Each row below is one of 9 crystals that contain hafnium, with its density of states near the Fermi level and formation energy as calculated by VASP using PBE.

```json
[
  {"crystal": "Hf2AlGa", "structure": "Cmmm", "DOS within 0.2 eV of the Fermi level (states/eV per atom)": 0.718, "formation energy (eV/atom)": -0.364},
  {"crystal": "HfVMn", "structure": "Imma", "DOS within 0.2 eV of the Fermi level (states/eV per atom)": 0.688, "formation energy (eV/atom)": -0.249},
  {"crystal": "Hf5Te4", "structure": "I4/m", "DOS within 0.2 eV of the Fermi level (states/eV per atom)": 0.546, "formation energy (eV/atom)": -0.639},
  {"crystal": "HfTaSiGe", "structure": "Pmn2_1", "DOS within 0.2 eV of the Fermi level (states/eV per atom)": 0.528, "formation energy (eV/atom)": -0.292},
  {"crystal": "HfTaNb2C3", "structure": "R3m", "DOS within 0.2 eV of the Fermi level (states/eV per atom)": 0.457, "formation energy (eV/atom)": -0.656},
  {"crystal": "Zr2HfCN2", "structure": "Imm2", "DOS within 0.2 eV of the Fermi level (states/eV per atom)": 0.286, "formation energy (eV/atom)": -1.541},
  {"crystal": "ZrHf2CN2", "structure": "P-3m1", "DOS within 0.2 eV of the Fermi level (states/eV per atom)": 0.278, "formation energy (eV/atom)": -1.548},
  {"crystal": "HfNbW2C3", "structure": "R3m", "DOS within 0.2 eV of the Fermi level (states/eV per atom)": 0.247, "formation energy (eV/atom)": -0.375},
  {"crystal": "BaHfH6", "structure": "R-3m", "DOS within 0.2 eV of the Fermi level (states/eV per atom)": 0.082, "formation energy (eV/atom)": -0.154}
]
```

For these crystals, formation energy and density of states near the Fermi level vary largely independently of each other.